# Defect formation energy and density of states near the Fermi level of point defects in crystals that contain niobium

For 12 point defects in crystals that contain niobium, the defect formation energy and density of states near the Fermi level given here were calculated with rVV10, using the unnamed code.

\begin{tabular}{lrrrr}
\hline
crystal & crystal structure & defect & defect formation energy (eV) & DOS within 0.4 eV of the Fermi level (states/eV per atom) \\
\hline
NbW2MoS8 & P-6m2 & S-on-W antisite, cell of 36 atoms & 5.64 & 0.298 \\
NbWTeSe3 & P3m1 & W-on-Se antisite (site 1 of 3), cell of 24 atoms & 5.01 & 0.638 \\
NbWSe4 & P-6m2 & W vacancy, cell of 23 atoms & 3.92 & 0.749 \\
Zr2HfNbTe8 & C2/m & Te vacancy (site 2 of 4), cell of 23 atoms & 2.60 & 0.489 \\
Nb2Sn2SeS7 & P3m1 & S vacancy (site 6 of 7), cell of 35 atoms & 2.29 & 0.363 \\
NbMoTe4 & P-6m2 & Nb vacancy, cell of 23 atoms & 2.18 & 0.411 \\
NbFeS4 & P-6m2 & H interstitial, cell of 25 atoms & 1.47 & 0.657 \\
NbMoS4 & P-6m2 & O interstitial, +3\% biaxial strain in the (0001) plane, cell of 25 atoms & -0.43 & 0.304 \\
TiNb2PtS8 & P3m1 & O interstitial, cell of 37 atoms & -0.54 & 0.391 \\
NbWSeS3 & Cm & Nb-on-W antisite (next to 3 S and 3 Se), cell of 24 atoms & -0.83 & 0.544 \\
NbVMo2S8 & P-6m2 & V interstitial, cell of 37 atoms & -0.92 & 0.397 \\
NbW3Se8 & Pmm2 & Nb-on-W antisite (site 1 of 3), cell of 24 atoms & -0.94 & 0.391 \\
\hline
\end{tabular}

Comparing the defect formation energy with the density of states near the Fermi level across the table reveals no evident trend. At the upper end of the defect formation energy values stands the S-on-W antisite in NbW2MoS8, with 5.64 eV. At the lower end stands the Nb-on-W antisite in NbW3Se8, with -0.94 eV. Of the crystals listed, 3 contain tellurium. Their defect formation energy averages 3.26 eV, while the remaining crystals average 1.07 eV. The energies listed apply to neutral defects, where atoms are exchanged with the pure elements.